Listed here are 11 crystals of three elements together with their effective electron mass, minimum direct gap and effective hole mass, which were computed with vdW-DF-cx using VASP. Before these calculations, all structures were relaxed with PBEsol.

| crystal | electron mass (mₑ) | minimum direct gap (eV) | hole mass (mₑ) |
|---|---|---|---|
| GaIn2N3 (Immm) | 0.09 | 0.4 | 0.648 |
| ZnSiN2 (R3m) | 0.23 | 0.7 | 0.582 |
| GaAlAs2 (R3m) | 0.06 | 0.8 | 0.176 |
| Zn5HgS6 (P3m1) | 0.15 | 1.0 | 0.505 |
| SrLi4N2 (I4_1/amd) | 0.27 | 1.2 | 4.517 |
| Sc4InN5 (R-3m) | 0.37 | 1.4 | 0.387 |
| GaAlN2 (R3m) | 0.23 | 2.7 | 0.507 |
| Al2GaN3 (Immm) | 0.38 | 2.9 | 0.722 |
| Sr2SnO4 (I4/mmm) | 0.36 | 3.3 | 1.323 |
| RbGaH4 (I-4m2) | 0.39 | 3.9 | 0.969 |
| Li7NbO6 (R3) | 2.60 | 4.1 | 1.237 |

- Among the entries, Li7NbO6 has the largest effective electron mass at 2.60 mₑ, while GaAlAs2 has the smallest, at 0.06 mₑ.
- There is a general tendency for the effective electron mass to be larger in crystals whose minimum direct gap is larger.
- This is not without exceptions. Zn5HgS6, whose minimum direct gap of 1.0 eV is larger than that of ZnSiN2 (0.7 eV), has an effective electron mass of 0.15 mₑ, which is smaller than the 0.23 mₑ of ZnSiN2.